Calculations with PW91 in VASP yielded the band gap and ionisation energy of 13 films with (11-20) faces, which are listed below. These calculations were performed on structures relaxed earlier with PBEsol.

```json
[
  {"crystal": "LiTaO3(11-20)", "crystal structure": "R3c", "film": "10.3 Å", "band gap (eV)": 3.48, "ionisation energy (eV)": 6.88},
  {"crystal": "ZnCdSe2(11-20)", "crystal structure": "P3m1", "film": "4.1 Å", "band gap (eV)": 2.41, "ionisation energy (eV)": 5.99},
  {"crystal": "GaAlP2(11-20)", "crystal structure": "R3m", "film": "11.6 Å", "band gap (eV)": 1.17, "ionisation energy (eV)": 5.58},
  {"crystal": "Al2AsP(11-20)", "crystal structure": "R3m", "film": "9.9 Å", "band gap (eV)": 0.86, "ionisation energy (eV)": 5.53},
  {"crystal": "MgZnTe2(11-20)", "crystal structure": "R3m", "film": "6.6 Å", "band gap (eV)": 1.87, "ionisation energy (eV)": 5.46},
  {"crystal": "Si3Ge(11-20)", "crystal structure": "R3m", "film": "3.9 Å, H-capped", "band gap (eV)": 2.14, "ionisation energy (eV)": 5.11},
  {"crystal": "AgInTe2(11-20)", "crystal structure": "R3m", "film": "6.9 Å", "band gap (eV)": 0.40, "ionisation energy (eV)": 5.05},
  {"crystal": "VGaC2(11-20)", "crystal structure": "P6_3mc", "film": "6.6 Å", "band gap (eV)": 0.50, "ionisation energy (eV)": 4.61},
  {"crystal": "SiGe3(11-20)", "crystal structure": "P3m1", "film": "9.9 Å, H-capped", "band gap (eV)": 1.15, "ionisation energy (eV)": 4.59},
  {"crystal": "ScInN2(11-20)", "crystal structure": "P3m1", "film": "3.5 Å", "band gap (eV)": 1.53, "ionisation energy (eV)": 4.53},
  {"crystal": "Sn2TeS(11-20)", "crystal structure": "R-3m", "film": "8.5 Å", "band gap (eV)": 0.66, "ionisation energy (eV)": 4.52},
  {"crystal": "SnPb4TeSe4(11-20)", "crystal structure": "R3m", "film": "6.5 Å", "band gap (eV)": 0.43, "ionisation energy (eV)": 4.46},
  {"crystal": "Li2AlCuAs2(11-20)", "crystal structure": "R3m", "film": "8.3 Å", "band gap (eV)": 0.51, "ionisation energy (eV)": 3.91}
]
```

The ionisation energy ranges from 3.91 eV for Li2AlCuAs2(11-20) to 6.88 eV for LiTaO3(11-20). The band gap tends to be larger where the ionisation energy is higher, although the trend is not strict. Not all crystals follow this pattern. The ionisation energy is higher for AgInTe2(11-20) (5.05 eV) than for Sn2TeS(11-20) (4.52 eV), whereas the band gap of AgInTe2(11-20) (0.40 eV) is smaller than that of Sn2TeS(11-20) (0.66 eV). Although Si3Ge(11-20) and AgInTe2(11-20) have nearly the same ionisation energy (5.11 eV and 5.05 eV), their band gap differs markedly (2.14 eV and 0.40 eV).